## Results for crystals that contain arsenic: calculated band gap, density and mean nearest-neighbour distance

The table below lists the band gap, density and mean nearest-neighbour distance of 9 crystals that contain arsenic, calculated with optB88-vdW in VASP. Unlike the other columns, the mean atomic mass is not a result of the calculations but is obtained from the formula of each crystal. It should be kept in mind that such calculations do not show whether every one of these crystals can be synthesised. Some are known only on paper.

```json
[
  {"crystal": "AlB2AsP2", "structure": "I-4m2", "band gap (eV)": 0.80, "density (g/cm³)": 3.3, "mean atomic mass (u)": 31, "mean nearest-neighbour distance (Å)": 2.1016},
  {"crystal": "GaB2As2P", "structure": "P3m1", "band gap (eV)": 0.00, "density (g/cm³)": 4.7, "mean atomic mass (u)": 45, "mean nearest-neighbour distance (Å)": 2.1378},
  {"crystal": "Fe3As", "structure": "Cu3Au type", "band gap (eV)": 0.00, "density (g/cm³)": 8.0, "mean atomic mass (u)": 61, "mean nearest-neighbour distance (Å)": 2.6064},
  {"crystal": "Fe3As", "structure": "Pm-3n", "band gap (eV)": 0.00, "density (g/cm³)": 8.2, "mean atomic mass (u)": 61, "mean nearest-neighbour distance (Å)": 2.3738},
  {"crystal": "Ga2AsP", "structure": "R3m", "band gap (eV)": 0.62, "density (g/cm³)": 4.6, "mean atomic mass (u)": 61, "mean nearest-neighbour distance (Å)": 2.4090},
  {"crystal": "AlIn2AsP2", "structure": "I-4m2", "band gap (eV)": 0.64, "density (g/cm³)": 4.3, "mean atomic mass (u)": 66, "mean nearest-neighbour distance (Å)": 2.5088},
  {"crystal": "AlGaSbAs", "structure": "I2_12_12_1", "band gap (eV)": 0.47, "density (g/cm³)": 4.6, "mean atomic mass (u)": 73, "mean nearest-neighbour distance (Å)": 2.5423},
  {"crystal": "ZnRuAs2", "structure": "R3m", "band gap (eV)": 0.00, "density (g/cm³)": 6.0, "mean atomic mass (u)": 79, "mean nearest-neighbour distance (Å)": 2.3908},
  {"crystal": "SnAsBr", "structure": "P3m1", "band gap (eV)": 0.18, "density (g/cm³)": 5.2, "mean atomic mass (u)": 91, "mean nearest-neighbour distance (Å)": 2.8158}
]
```

The 3 crystals that contain aluminium have a mean band gap of 0.64 eV, compared with 0.13 eV for the remaining ones. Crystals with a larger band gap tend to have a lower density, although the trend is not without exceptions. SnAsBr and GaB2As2P go against this tendency. SnAsBr has the larger band gap of the two (0.18 eV against 0.00 eV). Yet its density is higher: 5.2 g/cm³ against 4.7 g/cm³.